# Calculated mean nearest-neighbour distance and density of states near the Fermi level of crystals that contain cobalt

This page gives calculated mean nearest-neighbour distance and density of states near the Fermi level for 10 crystals that contain cobalt. The calculations were done in SIESTA at the vdW-DF-cx level.

| crystal | structure | mean nearest-neighbour distance (Å) | DOS within 0.2 eV of the Fermi level (states/eV per atom) |
|---|---|---|---|
| Mg2Co3O5 | I-4m2 | 1.943 | 0.691 |
| CaCoO2 | P4/mmm | 2.032 | 0.774 |
| CoPtIr2Si4 | Pm | 2.373 | 0.267 |
| CoPt3Si3Ge | Pm | 2.387 | 0.288 |
| Co3Ni | P4/mmm | 2.449 | 1.101 |
| Co6NiPt | P4/mmm | 2.465 | 1.133 |
| CoCu2 | I4/mmm | 2.466 | 0.845 |
| TiMnCo2 | Heusler | 2.496 | 0.489 |
| FeCoPdRh | Pmmm | 2.611 | 1.070 |
| CoPb2TeSe2 | P3m1 | 2.745 | 0.447 |

CoPb2TeSe2 comes out with the largest mean nearest-neighbour distance, at 2.745 Å, while Mg2Co3O5 has the smallest mean nearest-neighbour distance, at 1.943 Å. We see no clear connection between the mean nearest-neighbour distance and the density of states near the Fermi level here. Co6NiPt and TiMnCo2 are a good example that a similar mean nearest-neighbour distance does not mean a similar density of states near the Fermi level: 2.465 Å and 2.496 Å, but 1.133 states/eV per atom and 0.489 states/eV per atom.